## Effective electron mass, band gap and effective hole mass in crystals of space group P3m1, calculated values

The table lists the effective electron mass, band gap and effective hole mass of 12 crystals of space group P3m1, calculated with LDA (VWN) in FLEUR MaX-R8.1. All structures come from an earlier relaxation with PBEsol. Mean atomic masses come from the chemical formulas, not from the calculations.

```
crystal     electron mass (mₑ)  band gap (eV)  mean atomic mass (u)  hole mass (mₑ)
Al2CS                     0.38            1.6                  24.5             0.5
Sc3Al2InN6                0.39            0.5                  32.3             0.6
ScAlInN3                  0.52            1.6                  38.1             0.7
YAl2InN4                  0.22            1.4                  39.2             0.5
YScN2                     0.69            1.2                  40.5             0.4
HfSiC2                    0.33            1.2                  57.6             0.9
Al3SbAs2                  0.09            0.6                  58.8             0.2
Zn5PbS6                   0.80            0.5                  60.5             0.5
Zn2CdHgS4                 0.09            0.6                  71.5             0.3
Cu2ICl                    0.17            0.4                  72.4             0.4
Zn2TeSe                   0.07            0.4                  84.3             0.2
Ag2ICl                    0.18            0.7                  94.5             0.4
```

Zn5PbS6 has the largest effective electron mass in the table (0.80 mₑ). The smallest belongs to Zn2TeSe (0.07 mₑ). Where the effective electron mass is larger, the effective hole mass is usually larger as well. YScN2 has a larger effective electron mass than HfSiC2 (0.69 mₑ against 0.33 mₑ). Its effective hole mass, at 0.4 mₑ, is nevertheless smaller than the 0.9 mₑ of HfSiC2.